For 8 point defects in crystals that contain titanium, gap between filled and empty levels and maximum atomic spin moment were calculated with HSE06 in the unnamed plane-wave code and are tabulated below. The geometries come from an earlier PBEsol relaxation.

| crystal | crystal structure | defect | gap between filled and empty levels (eV) | max. spin moment of an atom (μB) |
|---|---|---|---|---|
| TiSiO4 | C2 | Bi-doped, cell of 36 atoms | 1.8 | 0.3 |
| Ba2ZrTiO6 | Fm-3m | Ba vacancy, cell of 29 atoms | 0.0 | 0.4 |
| TiO2 | P4_2/mnm | 25% Ta, −1% biaxial strain in the (001) plane | 0.0 | 0.4 |
| ZrHf2TiO8 | C222 | N-doped, cell of 48 atoms | 2.4 | 0.6 |
| BaTi2PbO6 | I4mm | N-doped, cell of 40 atoms | 1.8 | 0.6 |
| TiSiGeSnO8 | Imm2 | N-doped, cell of 36 atoms | 3.0 | 0.6 |
| Ti4Bi2O11 | C2/m | V-doped, cell of 34 atoms | 2.7 | 0.8 |
| MgTiTa2O8 | P2 | Ru-doped, cell of 24 atoms | 2.4 | 1.6 |

Broadly, a crystal with a larger maximum atomic spin moment also has a larger gap between filled and empty levels. An exception: Ru-doped MgTiTa2O8 has the larger maximum atomic spin moment (1.6 μB against 0.6 μB for N-doped TiSiGeSnO8) but a smaller gap between filled and empty levels (2.4 eV against 3.0 eV).